# Lithium interstitials in crystals that contain tellurium: maximum shift of a host atom and defect formation energy

This entry covers 6 lithium interstitials in crystals that contain tellurium. Their maximum shift of a host atom and defect formation energy come from PET-OMat-S calculations run in UPET.

```
crystal     crystal structure                             defect  max. shift of a host atom (Å)  defect formation energy (eV)
MgTe                 wurtzite  Li interstitial, cell of 37 atoms                           0.14                          -0.1
Mg2ZnCdTe4               P3m1  Li interstitial, cell of 33 atoms                           0.09                          -0.3
SnTe                rock salt  Li interstitial, cell of 33 atoms                           0.27                          -0.6
AlAgTe2                  R-3m  Li interstitial, cell of 29 atoms                           0.24                          -0.8
CdPbTeSe                  R3m  Li interstitial, cell of 29 atoms                           0.23                          -1.0
Ga2TeS2                I4_1md  Li interstitial, cell of 31 atoms                           0.13                          -1.3
```

The Li interstitial in MgTe has the highest defect formation energy in the table, at -0.1 eV, and the Li interstitial in Ga2TeS2 the lowest, at -1.3 eV. The maximum shift of a host atom and the defect formation energy vary largely independently of each other across the table.